Calculated values of distance to the site's neighbours, change in volume per atom and substitution energy for lithium-doped crystals that contain tin

Calculated distance to the site's neighbours, change in volume per atom and substitution energy of 6 lithium-doped crystals that contain tin are collected in the table. All values were obtained with PET-OMAD-S in UPET 0.3.1.

```
crystal   crystal structure                      defect  mean distance to neighbours (Å)  change in volume (%)  substitution energy (eV)
SnPb3Te4                R3m  Li-doped, cell of 32 atoms                            3.183                 -0.67                    -0.769
Au5Sn                   R32  Li-doped, cell of 24 atoms                            2.888                 -0.83                    -1.247
SnC                    R-3m  Li-doped, cell of 28 atoms                            2.203                 -0.69                     0.050
In2Ag9Sn               P2/m  Li-doped, cell of 24 atoms                            2.924                 -0.47                    -0.772
CdSnB4                 Pmmm  Li-doped, cell of 24 atoms                            2.688                 -4.57                    -1.799
Ge3SnC4                  Pm  Li-doped, cell of 32 atoms                            2.128                  0.51                     1.233
```

The highest substitution energy in the set belongs to Li-doped Ge3SnC4, at 1.233 eV, while Li-doped CdSnB4 has the lowest substitution energy, at -1.799 eV. A higher substitution energy is, in most cases, accompanied by a larger change in volume per atom. The trend does not hold for Li-doped SnC and Li-doped In2Ag9Sn. Although the substitution energy of Li-doped SnC is higher (0.050 eV compared with -0.772 eV), its change in volume per atom is smaller, at -0.69 % against -0.47 %.

Defect energies are for neutral defects, with atoms exchanged with the pure elements.